Quantum ESPRESSO was used with PBEsol to calculate the band gap, mean nearest-neighbour distance and density of the 13 crystals of space group P4_2/mnm tabulated below. The column giving mean atomic mass is obtained from each formula and is not an outcome of the calculations.

| crystal | band gap (eV) | mean atomic mass (u) | mean nearest-neighbour distance (Å) | density (g/cm³) |
|---|---|---|---|---|
| BeO | 7.101 | 13 | 1.618 | 2.905 |
| BeS | 3.104 | 21 | 2.075 | 2.302 |
| MgTa2O6 | 2.923 | 54 | 1.984 | 7.861 |
| BeSe | 2.719 | 44 | 2.202 | 4.131 |
| MgNb2O6 | 2.239 | 34 | 1.987 | 4.967 |
| AlAs | 1.304 | 51 | 2.441 | 3.531 |
| In3Fe | 0.164 | 100 | 2.589 | 8.174 |
| BiO2 | 0.000 | 80 | 2.224 | 8.661 |
| Ta2PdO6 | 0.000 | 63 | 2.001 | 8.762 |
| VO2 | 0.000 | 28 | 1.905 | 4.768 |
| CrO2 | 0.000 | 28 | 1.886 | 4.994 |
| Ta2Al | 0.000 | 130 | 2.638 | 12.919 |
| TaO2 | 0.000 | 71 | 2.007 | 10.110 |

The 3 crystals that contain beryllium have a mean band gap of 4.308 eV. For the remaining entries the mean is 0.663 eV. There is a broad tendency for a higher density to go with a smaller band gap. One counter-example is In3Fe, whose density of 8.174 g/cm³ is higher than the 4.768 g/cm³ of VO2. Even so, its band gap is larger, at 0.164 eV compared with 0.000 eV.